Here we collect 11 films that contain gold and list their surface energy and mean nearest-neighbour distance. All values were calculated with PET-OMat-S, using UPET.

| crystal | crystal structure | film | surface energy (J/m²) | mean nearest-neighbour distance (Å) |
|---|---|---|---|---|
| Hf4ZnAu(100) | C2/m | 5.7 Å | 2.21 | 2.86 |
| AuPd(11-20) | R-3m | 5.6 Å | 1.27 | 2.77 |
| Al4CuAu(100) | I422 | 6.1 Å | 0.96 | 2.50 |
| Zn2AuPd(110) | Heusler | 6.6 Å | 0.83 | 2.66 |
| Al3Ni2Au3(110) | P4mm | 4.6 Å | 0.81 | 2.54 |
| Mg3Au(0001) | P-3c1 | 4.3 Å | 0.74 | 2.75 |
| AuPdSn2(11-20) | P-3m1 | 8.5 Å | 0.64 | 2.74 |
| InAgAu3(11-20) | P3m1 | 9.2 Å | 0.60 | 2.79 |
| AuSn4(001) | Ccce | 13.0 Å | 0.42 | 2.83 |
| Au9HgSn2(100) | C2 | 8.7 Å | 0.41 | 2.81 |
| CuAuSb2(10-10) | P-3m1 | 14.8 Å | 0.36 | 2.69 |

Knowing the mean nearest-neighbour distance of a crystal here tells you little about its surface energy. If we sort the table by mean nearest-neighbour distance, Hf4ZnAu(100) comes out on top with 2.86 Å and Al4CuAu(100) at the bottom with 2.50 Å.